# Crystals that contain nitrogen: Debye temperature, volume per atom and band gap

For 9 crystals that contain nitrogen we list here the Debye temperature, volume per atom and band gap, which were obtained from calculations with PBE, carried out in the unnamed code.

```
crystal            elastic Debye temperature (K)  volume per atom (Å³)  band gap (eV)
Y2ScAlN4 (P-42m)                           407.7                15.277            0.9
InN (zinc blende)                          368.0                16.089            0.0
ZrN (NiAs type)                            642.0                12.123            0.0
Ta3NbN4 (C2)                               642.7                10.934            0.5
TiPN3 (Amm2)                               639.8                13.005            0.6
SrLiN (P4_2/mmc)                           368.6                18.217            0.3
ZrHf5N6 (P-62m)                            515.9                11.841            0.0
Zn4Si3GeN8 (P1)                            614.7                11.423            2.6
NbN (zinc blende)                          296.7                13.516            0.0
```

The highest Debye temperature in the table belongs to Ta3NbN4 and the lowest to NbN, the two values being 642.7 K and 296.7 K. The Debye temperature and the volume per atom tend to run in opposite directions: where the Debye temperature is higher, the volume per atom is mostly smaller. A departure from this tendency is seen for ZrN and Zn4Si3GeN8. Of the two, ZrN has the higher Debye temperature, 642.0 K compared with 614.7 K, whereas its volume per atom, 12.123 Å³, is larger than the 11.423 Å³ of Zn4Si3GeN8.

As is usual for PBE, the band gaps obtained here are likely to be smaller than measured ones.